Calculated density and mean nearest-neighbour distance: crystals of four elements

Calculated density and mean nearest-neighbour distance are given here for 17 crystals of four elements. The method is PBE, and the program is CP2K.

| crystal | density (g/cm³) | mean nearest-neighbour distance (Å) |
|---|---|---|
| GaIn5SbAs5 (P3m1) | 5.25 | 2.66 |
| TiCoCuPt (Pmmm) | 11.41 | 2.59 |
| InAuTeS (R3m) | 6.61 | 2.58 |
| Zr2HfSnS8 (C2/m) | 4.24 | 2.57 |
| Ti3VAl6Ni2 (P2/m) | 4.50 | 2.57 |
| Ti2V2PdSi3 (Pm) | 5.45 | 2.47 |
| NbAu3Se2S2 (Cmm2) | 6.84 | 2.47 |
| AlGa3As3P (R3m) | 4.41 | 2.44 |
| Ni2Pd2Si3Ge (Pm) | 7.16 | 2.36 |
| Hf2Si3Ge4C (R3m) | 6.81 | 2.34 |
| HfTeHF (Pmmm) | 6.03 | 2.19 |
| W2TeS6O3 (Cmmm) | 4.37 | 2.14 |
| Si4Ge2PbC3 (I-4m2) | 5.14 | 2.10 |
| Lu2YScO6 (R32) | 6.89 | 2.09 |
| Li2NbOsO6 (R3) | 6.14 | 1.97 |
| MgZnAl4O8 (F-43m) | 3.94 | 1.94 |
| GaInB2N4 (P-42m) | 5.73 | 1.76 |

- The mean nearest-neighbour distance ranges from 1.76 Å for GaInB2N4 to 2.66 Å for GaIn5SbAs5.
- Sorting the table by the mean nearest-neighbour distance does not bring the densities into any clear order.
- Compare TiCoCuPt and InAuTeS. Their mean nearest-neighbour distance is almost equal: 2.59 Å and 2.58 Å. Their density is not: 11.41 g/cm³ and 6.61 g/cm³.

PBE typically overestimates volumes by a small amount. Densities are correspondingly underestimated.